These 9 films with (100) faces are listed with their minimum direct gap and electron affinity, which we calculated with HSE06@PBE in GPAW. We used structures already relaxed with PBEsol and did not relax them again.

| crystal | crystal structure | film | minimum direct gap (eV) | electron affinity (eV) |
|---|---|---|---|---|
| GeO2(100) | rutile | 6.6 Å | 4.15 | 5.78 |
| Zn2HgSe3(100) | Imm2 | 8.2 Å | 2.22 | 3.97 |
| Ga3As2P(100) | Imm2 | 4.0 Å | 2.47 | 3.42 |
| Si3Ge(100) | Pmn2_1 | 7.8 Å, H-capped | 1.84 | 3.17 |
| Rb2S3(100) | Cmc2_1 | 11.0 Å | 2.49 | 2.71 |
| PbCl2(100) | Pnma | 11.3 Å | 3.88 | 2.64 |
| TaAlO4(100) | C2/m | 5.8 Å | 6.33 | 2.59 |
| SiO2(100) | I4_1/amd | 3.5 Å | 7.17 | 2.52 |
| Al2O3(100) | C2/m | 17.3 Å | 6.34 | 2.10 |

Looking at minimum direct gap, the range runs from 1.84 eV for Si3Ge(100) up to 7.17 eV for SiO2(100). A larger minimum direct gap usually comes with a smaller electron affinity here, with some exceptions.

Take GeO2(100) and Si3Ge(100): the minimum direct gap is larger for GeO2(100) (4.15 eV against 1.84 eV), but the electron affinity is larger (5.78 eV against 3.17 eV). For the 4 crystals that contain oxygen, the mean minimum direct gap comes to 6.00 eV. The others average 2.58 eV.